The table lists mean nearest-neighbour distance and density for 15 crystals of four elements, calculated with PET-OMat-S in UPET. Mean atomic mass comes from the formula, not from the calculations.

```
crystal      structure  mean atomic mass (u)  mean nearest-neighbour distance (Å)  density (g/cm³)
MgZn2CdO4         Amm2                    41                               2.0159              4.9
Ti2VMn4W          R-3m                    69                               2.5267              8.9
Lu2CoRhC2         Pmmm                    89                               2.0520             10.0
MgCdCo4O6         P3m1                    39                               2.0032              5.0
NiAgAu2Sn2        Cmcm                   133                               2.7395             11.1
Co7PtSiGe7          Cm                    72                               2.3449              8.8
CaNbVO6             Cm                    31                               1.8846              3.8
YAlGaN3             Cm                    38                               1.9797              4.8
KScPb2O6          Amm2                    59                               2.1782              6.2
MgAlB2C2          Pmm2                    16                               1.8562              2.5
HfTiPb2O6          R3m                    74                               2.0732              9.0
Ti4TaSiGe6          P2                    70                               2.6541              7.2
Al6CuIrMo         I4mm                    57                               2.5389              5.5
Sc4Ga2PtIr        R-3m                    88                               2.8484              8.1
Mn3Fe2RuAs3       Amm2                    67                               2.4253              8.2
```

Sc4Ga2PtIr has the largest mean nearest-neighbour distance in the table, 2.8484 Å, and MgAlB2C2 the smallest, 1.8562 Å. As a rule, the entries with larger mean nearest-neighbour distances also show higher mean atomic masses. Compare Al6CuIrMo with Lu2CoRhC2: mean nearest-neighbour distance 2.5389 Å and 2.0520 Å, mean atomic mass 57 u and 89 u. Here the larger mean nearest-neighbour distance comes with the lower mean atomic mass.